We calculated the mean nearest-neighbour distances of 11 crystals that contain nickel with MEAM, using LAMMPS 22 Jul 2025. The results are shown in the table below. The mean atomic mass is given for reference. It follows from the formula and is not something the calculations produce.

```
crystal	structure	mean atomic mass (u)	mean nearest-neighbour distance (Å)
MnFe2Ni3	Pmma	57.1	2.50
Fe4CoNi	Pm	56.8	2.44
Al2Ni	CdI2 type	37.6	2.53
Ni8W	I4/mmm	72.6	2.50
Mn2FeNi	P2/m	56.1	2.56
AlNi5	C2/m	53.4	2.47
Al2Ni	Immm	37.6	2.53
CoNi	P4/nmm	58.8	2.49
Ni2Pt	Cmcm	104.2	2.56
Ni3Pt	C2/c	92.8	2.53
Ti2Ni	Fd-3m	51.5	2.55
```

In this table, the mean atomic mass and the mean nearest-neighbour distance do not seem to be related in any clear way.